A look at films that contain gallium through their mean nearest-neighbour distance, band gap and surface energy

The table below lists the mean nearest-neighbour distance, band gap and surface energy of 13 films that contain gallium, all calculated with PBE in GPAW 26.7.0.

| crystal | crystal structure | film | mean nearest-neighbour distance (Å) | band gap (eV) | surface energy (J/m²) |
|---|---|---|---|---|---|
| HfGaAu(11-20) | P-6m2 | 6.7 Å | 2.7383 | 0.0 | 1.47 |
| Li3GaIn(11-20) | R3m | 4.6 Å | 2.7341 | 0.0 | 0.60 |
| CaGa3Si(100) | I4mm | 4.5 Å | 2.7287 | 0.0 | 0.59 |
| NbGa3(100) | I4/mmm | 5.7 Å | 2.7132 | 0.0 | 1.55 |
| TiGa3(100) | I4/mmm | 7.6 Å | 2.7119 | 0.0 | 1.43 |
| Ga2Au(110) | antifluorite | 6.6 Å | 2.6845 | 0.0 | 0.65 |
| GaAs(10-10) | wurtzite | 14.0 Å | 2.4698 | 0.7 | 0.48 |
| GaAlAs2(11-20) | P3m1 | 6.1 Å | 2.4650 | 0.9 | 0.60 |
| Ga3CoCu(11-20) | P3m1 | 6.2 Å | 2.4388 | 0.0 | 1.11 |
| AlGa2As3(100) | Imm2 | 4.1 Å | 2.4304 | 1.7 | 0.49 |
| AlGaS3(001) | C2/m | 6.9 Å | 2.2711 | 1.9 | 0.54 |
| Ga2BAs3(11-20) | P3m1 | 7.7 Å | 2.2655 | 0.8 | 0.39 |
| GaBAs2(11-20) | P3m1 | 9.3 Å | 2.2031 | 0.7 | 0.22 |

There is a general tendency in the table for a higher surface energy to go along with a larger mean nearest-neighbour distance. Compare Ga3CoCu(11-20) and CaGa3Si(100): the surface energy is higher for Ga3CoCu(11-20) (1.11 J/m², against 0.59 J/m²), while the mean nearest-neighbour distance is smaller (2.4388 Å, against 2.7287 Å). The surface energy ranges from 0.22 J/m² for GaBAs2(11-20) up to 1.55 J/m² for NbGa3(100).